Summary of outward shift of the neighbours and maximum shift of a host atom for point defects in crystals that contain silicon

This table holds calculated outward shift of the neighbours and maximum shift of a host atom for 9 point defects in crystals that contain silicon, obtained with Tersoff in LAMMPS 22 Jul 2025.

| crystal | crystal structure | defect | mean outward shift of neighbours (Å) | max. shift of a host atom (Å) |
|---|---|---|---|---|
| Si13Ge | R3m | Si vacancy (site 2 of 13), cell of 41 atoms | -0.1 | 0.58 |
| Si3Ge2 | Imm2 | Ge-on-Si antisite (site 4 of 6), cell of 30 atoms | 0.0 | 0.04 |
| SiGe | Cm | Si vacancy (site 1 of 6), cell of 35 atoms | -0.2 | 0.77 |
| Si7Ge5 | Cm | Si vacancy (site 4 of 7), cell of 23 atoms | 0.1 | 0.22 |
| SiGe11 | P3m1 | Ge vacancy (site 5 of 11), cell of 47 atoms | 0.1 | 0.16 |
| SiC2 | P3m1 | Si-on-C antisite (site 3 of 4), −1.2% biaxial strain in the (0001) plane, cell of 24 atoms | 0.3 | 0.33 |
| Si7C | Cm | C-on-Si antisite (site 6 of 7), cell of 32 atoms | 0.0 | 0.53 |
| Si11Ge3 | R3m | Si vacancy (site 9 of 11), cell of 41 atoms | -0.6 | 2.55 |
| Si3C | P3m1 | C vacancy, cell of 35 atoms | -0.3 | 1.83 |

The Si-on-C antisite in SiC2 had the largest outward shift of the neighbours, 0.3 Å, and the Si vacancy in Si11Ge3 the smallest, -0.6 Å. Where the maximum shift of a host atom was larger, the outward shift of the neighbours was usually smaller. This did not hold for the Si-on-C antisite in SiC2 and the Ge-on-Si antisite in Si3Ge2. The Si-on-C antisite in SiC2 had a larger maximum shift of a host atom (0.33 Å, against 0.04 Å for the Ge-on-Si antisite in Si3Ge2), and yet its outward shift of the neighbours was larger: 0.3 Å against 0.0 Å.